The band gap, formation energy and volume per atom given below for 10 crystals that contain oxygen come from calculations with PBEsol in VASP. The mean atomic mass listed in the table is taken from the formula rather than from the calculations. Calculated band gaps at the PBEsol level tend to be smaller than measured ones.

```json
[
  {"crystal": "Li6PBrO5 (F-43m)", "band gap (eV)": 5.3, "formation energy (eV/atom)": -2.2331, "mean atomic mass (u)": 18, "volume per atom (Å³)": 10.89},
  {"crystal": "BaSrZrHfO6 (P4_2/mmc)", "band gap (eV)": 3.4, "formation energy (eV/atom)": -3.4270, "mean atomic mass (u)": 59, "volume per atom (Å³)": 14.23},
  {"crystal": "Al4GaBi3O12 (R3)", "band gap (eV)": 2.5, "formation energy (eV/atom)": -2.2283, "mean atomic mass (u)": 50, "volume per atom (Å³)": 10.58},
  {"crystal": "Ba2CdO3 (Pnma)", "band gap (eV)": 1.9, "formation energy (eV/atom)": -2.1718, "mean atomic mass (u)": 73, "volume per atom (Å³)": 17.66},
  {"crystal": "LiSnNO (Pca2_1)", "band gap (eV)": 1.5, "formation energy (eV/atom)": -1.0068, "mean atomic mass (u)": 39, "volume per atom (Å³)": 12.95},
  {"crystal": "Re2MoO9 (P-3m1)", "band gap (eV)": 0.0, "formation energy (eV/atom)": -1.7776, "mean atomic mass (u)": 51, "volume per atom (Å³)": 13.43},
  {"crystal": "Sr3Ru2Br2O5 (I4/mmm)", "band gap (eV)": 0.0, "formation energy (eV/atom)": -1.8538, "mean atomic mass (u)": 59, "volume per atom (Å³)": 16.75},
  {"crystal": "KLaCo2O6 (P4/mmm)", "band gap (eV)": 0.0, "formation energy (eV/atom)": -1.7222, "mean atomic mass (u)": 39, "volume per atom (Å³)": 10.78},
  {"crystal": "WAsO5 (Pnma)", "band gap (eV)": 0.0, "formation energy (eV/atom)": -1.6263, "mean atomic mass (u)": 48, "volume per atom (Å³)": 15.26},
  {"crystal": "Sr3Co2Br2O5 (I4/mmm)", "band gap (eV)": 0.0, "formation energy (eV/atom)": -1.9985, "mean atomic mass (u)": 52, "volume per atom (Å³)": 16.01}
]
```

There is a general tendency for the mean atomic mass to be higher where the volume per atom is larger. LiSnNO and Al4GaBi3O12 run against this tendency. Although the volume per atom of LiSnNO is larger, 12.95 Å³ as against 10.58 Å³, its mean atomic mass (39 u) is lower than that of Al4GaBi3O12 (50 u). WAsO5 likewise breaks the pattern when set beside Re2MoO9. With 15.26 Å³, its volume per atom is larger than the 13.43 Å³ of Re2MoO9, but its mean atomic mass (48 u) is lower than that of Re2MoO9 (51 u). For the 3 crystals that contain strontium, the mean volume per atom comes to 15.66 Å³, and for the rest it comes to 13.08 Å³.